Here we collect the elastic constant C33, elastic constant C11 and formation energy of 7 crystals of space group P6_3/mmc that contain sulfur. Every value was calculated with PET-MAD-S 1.6, using UPET.

```
crystal  C33 (GPa)  C11 (GPa)  formation energy (eV/atom)
Cs2S          24.2       34.3                       −1.20
BaZrS3       119.0       76.2                       −2.11
GaInS3       141.9      113.9                       −0.67
AlInS3       163.8      122.7                       −0.94
Zr2SN2       260.3      253.0                       −2.02
Hf2SN2       275.8      270.7                       −2.03
Ta2CS        327.0      303.9                       −0.89
```

The elastic constant C33 ranges from 24.2 GPa for Cs2S up to 327.0 GPa for Ta2CS. If you rank the crystals by elastic constant C11 and then by elastic constant C33, the two rankings match completely.